### Calculated maximum atomic spin moments of crystals of space group P3m1

The following values of the maximum atomic spin moments refer to 12 crystals of space group P3m1 and were obtained from PBEsol calculations performed with VASP 6.6.1. Relaxation of the crystal structures had been carried out beforehand with PBE. While the other quantities are calculated, the mean atomic mass is fixed by the chemical formula.

```json
[
  {"crystal": "Ta2CrRuN4", "mean atomic mass (u)": 71.4, "max. spin moment of an atom (μB)": 1.812},
  {"crystal": "TaCrMoC3", "mean atomic mass (u)": 60.8, "max. spin moment of an atom (μB)": 1.717},
  {"crystal": "V3Co2NiSi3", "mean atomic mass (u)": 46.0, "max. spin moment of an atom (μB)": 0.000},
  {"crystal": "TiTa2CrN4", "mean atomic mass (u)": 64.7, "max. spin moment of an atom (μB)": 1.879},
  {"crystal": "Al7Co4Ag3", "mean atomic mass (u)": 53.4, "max. spin moment of an atom (μB)": 1.154},
  {"crystal": "TiSiSnC", "mean atomic mass (u)": 51.7, "max. spin moment of an atom (μB)": 1.107},
  {"crystal": "MnHgPI", "mean atomic mass (u)": 103.4, "max. spin moment of an atom (μB)": 3.159},
  {"crystal": "VGaGeC", "mean atomic mass (u)": 51.3, "max. spin moment of an atom (μB)": 1.138},
  {"crystal": "Zr2Hf2NbVN6", "mean atomic mass (u)": 63.9, "max. spin moment of an atom (μB)": 0.071},
  {"crystal": "MnCdTeSe", "mean atomic mass (u)": 93.5, "max. spin moment of an atom (μB)": 4.358},
  {"crystal": "MnCdPI", "mean atomic mass (u)": 81.3, "max. spin moment of an atom (μB)": 3.687},
  {"crystal": "Ta2NbCo8Mo", "mean atomic mass (u)": 85.2, "max. spin moment of an atom (μB)": 1.028}
]
```

Taken as a whole, the data suggest that a higher mean atomic mass is usually accompanied by a larger maximum atomic spin moment. The tendency does not hold for Ta2NbCo8Mo and TaCrMoC3. With a mean atomic mass of 85.2 u, Ta2NbCo8Mo exceeds TaCrMoC3 (60.8 u) in this respect, but its maximum atomic spin moment of 1.028 μB is smaller than that of TaCrMoC3, which is 1.717 μB. Another case of this kind concerns Zr2Hf2NbVN6 and VGaGeC. The mean atomic mass of Zr2Hf2NbVN6 is higher, at 63.9 u as opposed to 51.3 u, while its maximum atomic spin moment is smaller, with 0.071 μB for Zr2Hf2NbVN6 and 1.138 μB for VGaGeC.

Such calculations leave open whether all of these crystals are accessible in practice. Some of them exist only as theoretical structures.